The table lists lattice parameter a and density of states near the Fermi level for 7 crystals of space group P-6 that contain nitrogen. All values were calculated with r2SCAN in VASP.

| crystal | a (Å) | DOS within 0.2 eV of the Fermi level (states/eV per atom) |
|---|---|---|
| Ta2NbN3 | 5.2149 | 0.095 |
| Ta2VN3 | 5.1138 | 0.193 |
| NbV2N3 | 5.0084 | 0.263 |
| Ta2WN3 | 5.1818 | 0.365 |
| Zr2NbN3 | 5.3696 | 0.603 |
| Ta2RuN3 | 5.1518 | 0.626 |
| NbMo2N3 | 5.1456 | 0.759 |

NbMo2N3 has the highest density of states near the Fermi level in the table, 0.759 states/eV per atom. Ta2NbN3 has the lowest density of states near the Fermi level, 0.095 states/eV per atom. No clear link between density of states near the Fermi level and lattice parameter a appears here. The crystals that contain tantalum, 4 of them, have a mean density of states near the Fermi level of 0.320 states/eV per atom. For those that do not, it is 0.542 states/eV per atom.